Volume per atom and formation energy across crystals with the cubic Laves structure

Below are the volume per atom and formation energy of 9 crystals with the cubic Laves structure. None of these numbers are measured. They come from MACE-MPA-0 calculations done in MACE. The mean atomic mass is listed for reference. It is fixed by the formula rather than computed.

| crystal | volume per atom (Å³) | mean atomic mass (u) | formation energy (eV/atom) |
|---|---|---|---|
| ErAl2 | 20.0 | 73.7 | −0.5133 |
| ZrMn2 | 14.7 | 67.0 | −0.2392 |
| SrAg2 | 25.2 | 101.1 | −0.2254 |
| TaCr2 | 13.9 | 95.0 | −0.1297 |
| YMg2 | 26.3 | 45.8 | −0.0914 |
| V2W | 14.4 | 95.2 | −0.0459 |
| CdAg2 | 20.4 | 109.4 | 0.0310 |
| TiW2 | 17.5 | 138.5 | 0.0675 |
| MgRu2 | 16.0 | 75.5 | 0.1683 |

The volume per atom is largest for YMg2, with 26.3 Å³, and smallest for TaCr2, with 13.9 Å³. In this table there is no clear relation between the formation energy and the volume per atom.